**Calculated mean nearest-neighbour distance and Debye temperature for a set of crystals that contain cobalt**

The following table summarizes calculated mean nearest-neighbour distance and Debye temperature for 9 crystals that contain cobalt. The calculations employed MEAM as implemented in LAMMPS 22 Jul 2025.

| crystal | structure | mean nearest-neighbour distance (Å) | elastic Debye temperature (K) |
|---|---|---|---|
| Co2Ni3 | Immm | 2.4865 | 473.5 |
| Mn2CoNi | Pmmm | 2.5264 | 406.4 |
| Co5Pd3 | C2/m | 2.5759 | 461.8 |
| CoNi6 | C2/m | 2.4893 | 483.9 |
| MnFeCoNi2 | Pm | 2.5015 | 423.3 |
| Fe8Co7Ni | P4/mmm | 2.4715 | 450.6 |
| Co2Cu | P-3m1 | 2.4952 | 419.3 |
| Fe3Co2Ni | P-3m1 | 2.4661 | 415.7 |
| TiCo | CsCl type | 2.5300 | 561.3 |

Of all entries, Co5Pd3 shows the largest mean nearest-neighbour distance, 2.5759 Å, whereas the mean nearest-neighbour distance of Fe3Co2Ni, 2.4661 Å, is the smallest. The present results reveal no clear association between mean nearest-neighbour distance and Debye temperature. The mean nearest-neighbour distance of Mn2CoNi (2.5264 Å) is close to that of TiCo (2.5300 Å), whereas their Debye temperature values, 406.4 K and 561.3 K, are distinctly different.